Crystals that contain cobalt compared by density, minimum direct gap and volume per atom

For 7 crystals that contain cobalt, the density, minimum direct gap and volume per atom listed here come from calculations with r2SCAN+rVV10, carried out in the unnamed plane-wave code. The mean atomic mass does not come from the calculations at all but simply from the composition in the formula.

```
crystal     structure  density (g/cm³)  minimum direct gap (eV)  volume per atom (Å³)  mean atomic mass (u)
Na2GaCoO4        C2/m             5.14                    2.043                 9.644                    30
NaCoO2           R-3m             5.15                    1.879                 9.183                    28
CaCo2O4          Pmmn             4.99                    1.767                10.555                    32
ZrTiCo2P2       P-4m2             6.23                    1.635                14.175                    53
ZrTiCo2As2      P-4m2             7.38                    1.501                15.247                    68
CdCo2O4          Pmmn             6.68                    1.220                10.449                    42
CoP2           P2_1/c             5.21                    0.577                12.845                    40
```

There is a general trend linking the two properties. Crystals whose mean atomic mass is higher mostly have a volume per atom that is larger too. The trend does not always hold. CdCo2O4 has a higher mean atomic mass than CaCo2O4 (42 u against 32 u), yet its volume per atom is smaller: 10.449 Å³ compared with 10.555 Å³.